**Computed density, volume per atom and formation energy for a set of crystals of space group P4/nmm**

Here we compare 10 crystals of space group P4/nmm in terms of their density, volume per atom and formation energy. The values were computed with WC, using Quantum ESPRESSO 7.5. The mean atomic mass is not a result of the calculations. It follows directly from the chemical formula.

```
crystal  mean atomic mass (u)  density (g/cm³)  volume per atom (Å³)  formation energy (eV/atom)
NaAlSi                  26.02              2.1                20.689                     -0.1004
PdMoGe                  91.67              9.7                15.630                     -0.1277
PdIrGe                 123.76             13.3                15.423                     -0.2469
ScTiSi                  40.30              3.8                17.653                     -0.7309
HfTiSi                  84.81              8.4                16.815                     -0.7748
ZrTiSi                  55.73              5.4                17.217                     -0.8220
TaNbN                   95.95             12.3                12.924                     -0.8262
ZrTiC2                  40.78              5.9                11.477                     -0.8693
TaVN                    81.97             11.9                11.414                     -0.9923
MoO3                    35.99              4.3                14.040                     -1.9461
```

The formation energy and the volume per atom broadly go together: where the formation energy is higher, the volume per atom is usually larger as well. Compare PdIrGe with ZrTiSi. Although PdIrGe has the higher formation energy (-0.2469 eV/atom versus -0.8220 eV/atom), its volume per atom of 15.423 Å³ is smaller than that of ZrTiSi, which is 17.217 Å³. The pair of PdMoGe and ScTiSi also runs against the trend. The formation energy of PdMoGe is higher, at -0.1277 eV/atom compared with -0.7309 eV/atom for ScTiSi, but its volume per atom of 15.630 Å³ is smaller than the 17.653 Å³ found for ScTiSi.